This table holds calculated density and volume per atom for 11 crystals that contain lanthanum, obtained with SevenNet-0+D3(BJ) in SevenNet. The mean atomic mass followed directly from the chemical formula. The calculations gave no answer on whether each of these crystals can be made. Some have been described only on paper.

```
crystal	density (g/cm³)	volume per atom (Å³)	mean atomic mass (u)
LaPtBi (half-Heusler)	11.067	27.16	181.0
LaGd3Pt4Bi4 (P-43m)	12.062	25.55	185.6
LaCuO2 (R-3m)	5.435	17.91	58.6
Ba2LaNbO6 (Amm2)	5.628	17.78	60.2
La3YO6 (P3m1)	6.418	15.57	60.2
KLaHf2O6 (P4/mmm)	7.580	13.82	63.1
La2LuAlO6 (R-3)	7.550	12.66	57.6
KLaTi2O6 (Pmm2)	5.122	11.99	37.0
KLaTi2O6 (P4/mmm)	5.128	11.97	37.0
LaAl2BiO6 (P4_2/mcm)	7.680	10.76	49.8
LaScAl2O6 (I-42m)	5.448	10.18	33.4
```

The lowest density in the table belonged to KLaTi2O6 (Pmm2) (5.122 g/cm³), the highest to LaGd3Pt4Bi4 (12.062 g/cm³). As a tendency, crystals with a higher density also showed a higher mean atomic mass.

A counterexample was LaAl2BiO6 compared with Ba2LaNbO6. Its density of 7.680 g/cm³ exceeded the 5.628 g/cm³ of Ba2LaNbO6, but its mean atomic mass of 49.8 u was lower than the 60.2 u of Ba2LaNbO6. Ba2LaNbO6 was less dense than LaAl2BiO6 although its atoms were heavier, because they took up more room (17.78 Å³ per atom against 10.76 Å³). For the crystals that contain bismuth, 3 in all, the mean density came to 10.270 g/cm³. The others averaged 6.039 g/cm³.